A comparison of distance to the site's neighbours and change in volume per atom across point defects in crystals that contain sulfur

For 6 point defects in crystals that contain sulfur, we collect here the distance to the site's neighbours and change in volume per atom as obtained from AM05 calculations carried out in VASP 6.6.1.

| crystal | crystal structure | defect | mean distance to neighbours (Å) | change in volume (%) |
|---|---|---|---|---|
| ZnS | zinc blende | Bi-doped, cell of 32 atoms | 2.60 | 3.05 |
| Ni3Pb2S2 | R-3m | Mg-doped, cell of 28 atoms | 2.34 | 2.63 |
| HgS | zinc blende | Pb-doped, cell of 32 atoms | 2.79 | 1.87 |
| Li2GePbS4 | I-42m | Ga-doped, cell of 32 atoms | 2.27 | 0.27 |
| Mg3Pb4Se4S3 | R3m | 25% Sn | 2.95 | −0.99 |
| Cd3SeS2 | P3m1 | 16.7% Ga | 2.49 | −1.26 |

Of all entries, Bi-doped ZnS shows the largest change in volume per atom and Cd3SeS2 with 16.7% Ga the smallest. For these crystals, the distance to the site's neighbours and the change in volume per atom appear to vary independently of one another.